For 10 crystals of four elements, the formation energy, mean nearest-neighbour distance, minimum optical phonon frequency and effective hole mass were calculated with PBEsol in the unnamed plane-wave code. The results follow.

| crystal | formation energy (eV/atom) | mean nearest-neighbour distance (Å) | min. optical phonon at Γ (cm⁻¹) | hole mass (mₑ) |
|---|---|---|---|---|
| Al4SbAs2P (P3m1) | -0.347 | 2.46 | 44.59 | 0.3 |
| BaScIO2 (Cmcm) | -2.837 | 2.45 | 36.31 | 0.7 |
| Ta2NbSbO10 (Pmm2) | -2.382 | 1.93 | 33.72 | 1.9 |
| GaAuSnS4 (I-4) | -0.383 | 2.34 | 25.66 | 0.3 |
| Mg3Zn2Hg3Se8 (Cmm2) | -0.685 | 2.51 | 20.73 | 0.2 |
| CsKPb2I6 (P4/mmm) | -1.101 | 3.38 | -47.82 | 0.1 |
| Zr2TiSn3O9 (Amm2) | -2.437 | 2.00 | -129.65 | 0.5 |
| Sc2AlBiO6 (P-6m2) | -2.589 | 2.03 | -245.83 | 0.9 |
| ZrTiPb2O6 (P4/mcc) | -2.427 | 2.12 | -269.36 | 0.5 |
| KLuCdH6 (P3m1) | -0.080 | 2.04 | -828.79 | 0.3 |

At the two ends of the range in effective hole mass stand Ta2NbSbO10, with 1.9 mₑ, and CsKPb2I6, with 0.1 mₑ. The mean nearest-neighbour distance and the effective hole mass broadly move in opposite directions across the table. The trend does not hold for BaScIO2 against KLuCdH6. Although BaScIO2 has a larger mean nearest-neighbour distance, 2.45 Å compared with 2.04 Å, its effective hole mass of 0.7 mₑ is larger than the 0.3 mₑ of KLuCdH6. Averaged over the 5 crystals that contain oxygen, the effective hole mass is 0.9 mₑ. The remaining crystals average 0.2 mₑ. The phonon frequencies in this table follow the usual convention, with imaginary frequencies shown as negative numbers. Where these occur, the structure is unstable in its present form. Some of these crystals exist only on paper. Calculations of this kind do not show which of them can be made.